The table lists the effective electron mass and volume per atom of 6 crystals that contain silicon, calculated with optB88-vdW in SIESTA 5.4.2.

```
crystal	electron mass (mₑ)	volume per atom (Å³)
TiSi3O8 (P2/m)	1.12	8.695
SiO2 (Pccn)	0.54	13.783
TiSiC2 (R3m)	0.79	12.051
Mg2SiGeN4 (Pc)	0.29	11.581
Mg4SiGe2SnN8 (P1)	0.25	12.473
Zr2TiSiO8 (C2/m)	1.03	11.175
```

The largest volume per atom is found for SiO2, the smallest volume per atom for TiSi3O8. In most cases the volume per atom is smaller where the effective electron mass is larger. Compared with Mg2SiGeN4, SiO2 has a larger effective electron mass (0.54 mₑ against 0.29 mₑ), while its volume per atom is larger (13.783 Å³ against 11.581 Å³). Averaged over the 3 crystals that contain titanium, the volume per atom is 10.640 Å³. The other crystals average 12.612 Å³.